## Change in volume per atom and distance to the site's neighbours for a set of point defects in crystals that contain nitrogen

We calculated change in volume per atom and distance to the site's neighbours for 9 point defects in crystals that contain nitrogen. The method was PBE, and the program was Quantum ESPRESSO.

| crystal | crystal structure | defect | change in volume (%) | mean distance to neighbours (Å) |
|---|---|---|---|---|
| ScN | rock salt | 12.5% O | -0.638 | 2.2780 |
| TiN | rock salt | W-doped, cell of 32 atoms | 0.395 | 2.1524 |
| YSc2N3 | P-3m1 | 16.7% C | 1.901 | 2.3637 |
| TiNb3N4 | P-6m2 | 25% C | 1.480 | 2.2318 |
| Ga4PN3 | P-43m | Si-doped, cell of 32 atoms | 3.794 | 2.3716 |
| Sc3Al2N5 | R-3m | 16.7% Hf | 0.487 | 2.2230 |
| Na5C3N6 | Im-3m | H-doped, cell of 28 atoms | -1.405 | 1.1460 |
| LiMoN2 | Cm | 11.1% Ru, +2% biaxial strain in the (10-10) plane | -0.631 | 2.0900 |
| YSc4N5 | Immm | Zr-doped, cell of 30 atoms | 0.146 | 2.2688 |

For the distance to the site's neighbours, H-doped Na5C3N6 marks the low end of the table and Si-doped Ga4PN3 the high end. The change in volume per atom and the distance to the site's neighbours tend to rise together. One exception involves W-doped TiN and ScN with 12.5% O. Of the two, W-doped TiN has the larger change in volume per atom, 0.395 % to -0.638 %. Its distance to the site's neighbours, at 2.1524 Å, is smaller than the 2.2780 Å of ScN with 12.5% O.